Films that contain strontium compared by ionisation energy, electron affinity and minimum direct gap

This table holds calculated values of ionisation energy, electron affinity and minimum direct gap for 14 films that contain strontium. The calculations used HSE06 and were run in VASP 6.6.1. Structures used here come from earlier relaxations with r2SCAN.

| crystal | crystal structure | film | ionisation energy (eV) | electron affinity (eV) | minimum direct gap (eV) |
|---|---|---|---|---|---|
| BaSrO2(11-20) | P-6m2 | 5.5 Å | 3.0 | 1.279 | 1.724 |
| Sr2ZrTiO6(100) | I4/m | 5.6 Å | 6.4 | 1.360 | 5.085 |
| RbSrCO3F(11-20) | P-6m2 | 7.9 Å | 6.5 | 1.510 | 4.973 |
| SrCaPCl(110) | P4/mmm | 6.1 Å | 4.0 | 1.991 | 2.024 |
| SrCaSb(100) | I4/mmm | 4.8 Å | 2.5 | 2.003 | 0.765 |
| Sr2Ca2BiSbO(100) | I4mm | 9.5 Å | 2.9 | 2.392 | 0.464 |
| SrZrPI(11-20) | R3m | 4.0 Å | 2.8 | 2.503 | 0.399 |
| SrCuSb(11-20) | P6_3/mmc | 4.5 Å | 4.2 | 2.512 | 1.732 |
| Sr2Au2AsP(11-20) | P-6m2 | 8.8 Å | 3.9 | 2.909 | 1.018 |
| SrGaSiH(11-20) | P3m1 | 4.2 Å | 4.1 | 2.947 | 1.624 |
| SrAlSnH(11-20) | P3m1 | 4.5 Å | 3.9 | 3.187 | 1.406 |
| SrCaTi2O6(100) | I-42m | 10.8 Å | 7.2 | 3.204 | 4.030 |
| SrGe2(11-20) | CdI2 type | 4.1 Å | 3.9 | 3.516 | 0.809 |
| SrBi2O6(11-20) | P-31m | 11.1 Å | 8.2 | 5.782 | 2.387 |

At the top of the minimum direct gap range stands Sr2ZrTiO6(100) with 5.085 eV. At the bottom stands SrZrPI(11-20) with 0.399 eV. The table shows a tendency for the ionisation energy to rise along with the minimum direct gap.

An exception appears between Sr2ZrTiO6(100) (minimum direct gap 5.085 eV, ionisation energy 6.4 eV) and SrBi2O6(11-20) (minimum direct gap 2.387 eV, ionisation energy 8.2 eV). The minimum direct gap is larger for Sr2ZrTiO6(100), but its ionisation energy is lower. A further exception is BaSrO2(11-20): its minimum direct gap of 1.724 eV is larger than the 1.018 eV of Sr2Au2AsP(11-20), yet its ionisation energy (3.0 eV) is lower than that of Sr2Au2AsP(11-20) (3.9 eV). Among the 6 crystals that contain oxygen, the minimum direct gap averages 3.111 eV. Outside this group the average is 1.222 eV.